Listed below are the volume per atom and lattice parameter c of 14 crystals of space group C222 that contain phosphorus. All values were obtained from calculations with PET-OMAD-S in UPET.

| crystal | volume per atom (Å³) | c (Å) |
|---|---|---|
| Ga6AsP5 | 20.51 | 5.4733 |
| Al6AsP5 | 20.84 | 5.5039 |
| CdHgAs2P2 | 23.42 | 4.5893 |
| Al2BP3 | 17.16 | 5.2465 |
| In6SbAsP4 | 27.25 | 6.0141 |
| Sc4Cu2AsPSe4 | 24.41 | 5.8622 |
| AlGa5P6 | 20.17 | 5.4429 |
| Al6SbAsP4 | 22.12 | 5.6126 |
| ZnCd3P8 | 20.79 | 4.3514 |
| In6AsP5 | 25.86 | 5.9120 |
| AlGa2P3 | 20.23 | 5.4480 |
| Al4Cu2AsPSe4 | 21.36 | 5.5482 |
| Ga4Cu2AsPSe4 | 21.42 | 5.5569 |
| Al2GaP3 | 20.35 | 5.4604 |

The lattice parameter c ranges from 4.3514 Å for ZnCd3P8 to 6.0141 Å for In6SbAsP4. A larger lattice parameter c tends to go with a larger volume per atom in this table. An exception is found in Ga6AsP5 and CdHgAs2P2: Ga6AsP5 has the larger lattice parameter c of the two (5.4733 Å against 4.5893 Å), yet its volume per atom is smaller than that of CdHgAs2P2 (20.51 Å³ against 23.42 Å³). Along Al6AsP5 5.5039 Å, Ga6AsP5 5.4733 Å, In6AsP5 5.9120 Å, where only one element moves down its group, the lattice parameter c does not follow a single direction. Whether each of these crystals can actually be made is not established by such calculations. Some are known only on paper.